Calculations with r2SCAN in the unnamed plane-wave code gave the formation energy, effective electron mass, lattice parameter c and effective hole mass of 12 crystals of space group P-42m, which the table reports.

| crystal | formation energy (eV/atom) | electron mass (mₑ) | c (Å) | hole mass (mₑ) |
|---|---|---|---|---|
| Sc2HgS4 | -1.42 | 0.291 | 5.616 | 1.5 |
| HfSn3O8 | -2.21 | 0.259 | 5.357 | 1.3 |
| Al4SbAs2P | -0.53 | 0.223 | 5.749 | 0.3 |
| YAl2InN4 | -1.10 | 0.236 | 4.874 | 1.6 |
| HfTi3O8 | -3.35 | 2.231 | 5.167 | 1.6 |
| HfGe3O8 | -2.11 | 0.307 | 5.534 | 1.7 |
| ScAlGa2N4 | -1.12 | 0.271 | 4.520 | 1.6 |
| TaCuAg2Te4 | -0.30 | 1.033 | 6.036 | 0.6 |
| LiCuS | -0.84 | 0.193 | 5.592 | 0.5 |
| In2HgS4 | -0.62 | 0.179 | 5.829 | 0.5 |
| Ga4SbAs2P | -0.38 | 0.057 | 5.726 | 0.1 |
| Mg5CdAs4 | -0.52 | 0.103 | 6.233 | 0.5 |

As a tendency, the crystals with the larger effective electron masses also have the larger effective hole masses. Compared with YAl2InN4, TaCuAg2Te4 has a larger effective electron mass (1.033 mₑ against 0.236 mₑ) but an effective hole mass that is smaller (0.6 mₑ against 1.6 mₑ). This pair runs against the tendency. The effective hole mass is largest for HfGe3O8, at 1.7 mₑ, and smallest for Ga4SbAs2P, at 0.1 mₑ.